### Films with (100) faces: mean nearest-neighbour distance and density of states near the Fermi level

For 19 films with (100) faces, the table gives the mean nearest-neighbour distance and density of states near the Fermi level as calculated with PBEsol in the unnamed plane-wave code.

```
crystal          crystal structure                    film  mean nearest-neighbour distance (Å)  DOS within 0.2 eV of the Fermi level (states/eV per atom)
BaSi(100)                     Cmcm                   7.4 Å                                2.865                                                      0.849
AuSn2Sb2(100)                 Aea2                  13.1 Å                                2.753                                                      0.357
TiAl2(100)                    Cmmm                   3.9 Å                                2.753                                                      0.791
AgPd3(100)                  I4/mmm                   5.8 Å                                2.722                                                      1.274
LaCuAuGe2(100)               I-4m2                   6.4 Å                                2.631                                                      0.591
TaMo2(100)                    Fmmm                   7.9 Å                                2.631                                                      1.126
Sc2AlSi2(100)               P4/mbm                  16.4 Å                                2.538                                                      0.468
Ga2Pd4BiSb(100)                  –  7 Å, Bi at the surface                                2.532                                                      0.414
ZrPd7As2(100)               I4/mmm                   6.1 Å                                2.530                                                      0.592
TiNiGe2(100)                Pmn2_1                   5.8 Å                                2.477                                                      0.787
AlCu(100)                     C2/m                  18.7 Å                                2.447                                                      0.253
Fe2Co4Ni(100)                 C2/m                   9.9 Å                                2.411                                                      1.093
YRu2P2(100)                 I4/mmm                   4.0 Å                                2.389                                                      0.753
NiRhAs(100)                 P4/nmm                   7.1 Å                                2.348                                                      0.599
MnFe5(100)                    C2/m                   6.8 Å                                2.338                                                      1.193
ZrHfN(100)                  Pmn2_1                   4.9 Å                                2.105                                                      0.921
VWN2(100)                     Imm2                   7.0 Å                                2.035                                                      0.534
TiO(100)                      C2/m                   9.7 Å                                1.949                                                      0.510
TiNbO4(100)                      –  13 Å, O at the surface                                1.906                                                      0.471
```

We find the largest mean nearest-neighbour distance for BaSi(100), at 2.865 Å, and the smallest mean nearest-neighbour distance for TiNbO4(100), at 1.906 Å. The density of states near the Fermi level does not follow the mean nearest-neighbour distance in any clear way across these crystals. The mean nearest-neighbour distance hardly separates AlCu(100) (2.447 Å) from Fe2Co4Ni(100) (2.411 Å), but the density of states near the Fermi level does, with 0.253 states/eV per atom against 1.093 states/eV per atom.